**Computed values of formation energy, lattice parameter b and lattice parameter a for crystals of space group Pm that contain phosphorus**

Using PET-OMat-S+D3(BJ) in UPET 0.3.1, the formation energy, lattice parameter b and lattice parameter a were calculated for 18 crystals of space group Pm that contain phosphorus, and these values make up the table below.

| crystal | formation energy (eV/atom) | b (Å) | a (Å) |
|---|---|---|---|
| ScAl2GaP4 | -0.577 | 3.90 | 6.3037 |
| ScAl4Ga2InP8 | -0.501 | 3.91 | 6.3971 |
| Al2Ga2AsP3 | -0.450 | 3.89 | 6.7406 |
| Al2GaInP4 | -0.425 | 3.92 | 6.4339 |
| Al2GaInAsP3 | -0.386 | 3.96 | 6.8823 |
| Al3InAs2P2 | -0.383 | 4.00 | 6.9289 |
| Al2In2AsP3 | -0.325 | 4.04 | 6.9980 |
| AlGa2BP4 | -0.305 | 3.65 | 6.0873 |
| Al3InSbAsP2 | -0.279 | 4.09 | 7.0699 |
| Ga4SbAsP2 | -0.241 | 4.01 | 6.9577 |
| AlIn3As2P2 | -0.226 | 4.15 | 7.2013 |
| Al2In2SbAsP2 | -0.214 | 4.16 | 7.2134 |
| In8As5P3 | -0.168 | 4.26 | 7.3866 |
| AlIn3SbAsP2 | -0.148 | 4.21 | 7.3294 |
| In4SbAsP2 | -0.104 | 4.32 | 7.4844 |
| Ga2In2Sb2AsP | -0.099 | 4.28 | 7.4437 |
| As3PSe6 | -0.090 | 3.73 | 6.5122 |
| As3PTe6 | 0.013 | 3.98 | 6.8954 |

The two ends of the range of lattice parameter a are In4SbAsP2, with the largest lattice parameter a of 7.4844 Å, and AlGa2BP4, with the smallest lattice parameter a of 6.0873 Å. The lattice parameter a and the lattice parameter b appear to be linked, since a larger lattice parameter a generally comes with a larger lattice parameter b in this set. An example that breaks the trend is Al2Ga2AsP3, whose lattice parameter a of 6.7406 Å is larger than the 6.3971 Å of ScAl4Ga2InP8, but whose lattice parameter b of 3.89 Å is smaller than the 3.91 Å of ScAl4Ga2InP8. A mean lattice parameter a of 7.0746 Å is found for the 14 crystals that contain arsenic, against 6.3055 Å for all the others.